For 11 crystals of space group Fmmm, the density, mean nearest-neighbour distance, formation energy and minimum direct gap were calculated with PBEsol, using VASP 6.6.1, and the results are collected in the following table.

<table>
<tr><th>crystal</th><th>density (g/cm³)</th><th>mean nearest-neighbour distance (Å)</th><th>formation energy (eV/atom)</th><th>minimum direct gap (eV)</th></tr>
<tr><td>TiSiO4</td><td>1.8</td><td>1.680</td><td>-2.942</td><td>3.48</td></tr>
<tr><td>HfSiO4</td><td>3.2</td><td>1.721</td><td>-3.056</td><td>4.39</td></tr>
<tr><td>ZrSiO4</td><td>2.1</td><td>1.728</td><td>-3.004</td><td>4.25</td></tr>
<tr><td>TaSbN2O</td><td>9.0</td><td>2.061</td><td>-0.885</td><td>0.32</td></tr>
<tr><td>LaTaN2O</td><td>9.4</td><td>2.137</td><td>-2.084</td><td>0.78</td></tr>
<tr><td>Cd3Br2Cl2F2</td><td>4.0</td><td>2.374</td><td>-1.278</td><td>2.10</td></tr>
<tr><td>Rb2Ni3S4</td><td>4.1</td><td>2.443</td><td>-0.772</td><td>0.88</td></tr>
<tr><td>Rb2Pt3S4</td><td>6.6</td><td>2.603</td><td>-0.742</td><td>1.45</td></tr>
<tr><td>Cs2Pd2PtS4</td><td>5.7</td><td>2.632</td><td>-0.803</td><td>1.38</td></tr>
<tr><td>GaTlTeSe</td><td>7.2</td><td>2.711</td><td>-0.419</td><td>0.22</td></tr>
<tr><td>BaTeSe</td><td>5.5</td><td>2.885</td><td>-1.232</td><td>0.99</td></tr>
</table>

A tendency can be seen in the table: a higher density mostly comes with a smaller minimum direct gap. Not every pair follows this pattern. For Rb2Pt3S4 the density is 6.6 g/cm³ and for Rb2Ni3S4 it is 4.1 g/cm³, so Rb2Pt3S4 has the higher density, yet the minimum direct gap of Rb2Pt3S4, 1.45 eV, is larger than the 0.88 eV of Rb2Ni3S4. Along TiSiO4 3.48 eV, ZrSiO4 4.25 eV, HfSiO4 4.39 eV, where one element descends its group, the minimum direct gap rises steadily. Separating the 3 crystals that contain silicon from the others gives mean minimum direct gaps of 4.04 eV and 1.01 eV, respectively. The minimum direct gap is largest for HfSiO4, at 4.39 eV, and smallest for GaTlTeSe, at 0.22 eV.